The following values of effective hole mass, effective electron mass and mean nearest-neighbour distance were calculated for 11 crystals that contain copper with HSE06, using the unnamed plane-wave code.

| crystal | structure | hole mass (mₑ) | electron mass (mₑ) | mean nearest-neighbour distance (Å) |
|---|---|---|---|---|
| Cu2HgSiSeS3 | Cm | 0.4 | 0.19 | 2.2592 |
| AlGaCu2SeS3 | P1 | 0.5 | 0.21 | 2.3007 |
| Cu2HgSiSe3S | Cm | 0.3 | 0.14 | 2.3046 |
| Y4Cu4Se3SO4 | I4mm | 0.6 | 0.28 | 2.3364 |
| CuInS2 | P-4m2 | 0.4 | 0.15 | 2.3772 |
| In2Cu2SeS3 | C2 | 0.4 | 0.13 | 2.3895 |
| InCuSeS | Pmm2 | 0.4 | 0.12 | 2.4097 |
| CaCu2S2 | P-3m1 | 0.5 | 0.22 | 2.4843 |
| In2Cu2Te3S | C2 | 0.2 | 0.10 | 2.4890 |
| CuAgHgSnSe4 | I-4 | 0.1 | 0.04 | 2.5135 |
| CdCuAgGeTe4 | I-4 | 0.2 | 0.07 | 2.6521 |

In most cases, a larger mean nearest-neighbour distance goes with a smaller effective electron mass. The tendency does not hold for CaCu2S2 and Cu2HgSiSe3S. Although CaCu2S2 has the larger mean nearest-neighbour distance, 2.4843 Å compared with 2.3046 Å, its effective electron mass of 0.22 mₑ is larger than the 0.14 mₑ of Cu2HgSiSe3S. One more deviation occurs between Y4Cu4Se3SO4 and Cu2HgSiSeS3. Despite the larger mean nearest-neighbour distance of Y4Cu4Se3SO4 (2.3364 Å, compared with 2.2592 Å for Cu2HgSiSeS3), its effective electron mass is larger: 0.28 mₑ against 0.19 mₑ. The mean nearest-neighbour distance of CaCu2S2 (2.4843 Å) is close to that of In2Cu2Te3S (2.4890 Å), whereas the effective electron mass differs markedly, at 0.22 mₑ and 0.10 mₑ.